### Crystals of two elements, calculated net spin moments per atom

The table lists the net spin moments per atom of 11 crystals of two elements, as calculated with LDA (VWN) in FLEUR. All structures had been relaxed beforehand, with LDA. The mean atomic mass is derived from the formula of each crystal rather than calculated.

```
crystal           net moment per atom (μB)  mean atomic mass (u)
Fe3Au5 (P2/m)                        1.052                   144
MnHg (CsCl type)                     0.000                   128
DyY (R-3m)                           2.350                   126
DyY (WC type)                        2.340                   126
FePd (CsCl type)                     1.642                    81
MnPd (CsCl type)                     0.000                    81
Fe3Ni5 (P2/m)                        1.278                    58
FeCo (CsCl type)                     2.161                    57
FeNi (CsCl type)                     1.643                    57
Fe3Co (Cmmm)                         2.030                    57
Co2B (I4/mcm)                        0.499                    43
```

Although the mean atomic mass is nearly the same for MnHg (128 u) and DyY (R-3m) (126 u), their net spin moment per atom is not: 0.000 μB for MnHg, 2.350 μB for DyY (R-3m). The net spin moment per atom cannot be told from the mean atomic mass here, since no clear relation between the two is found.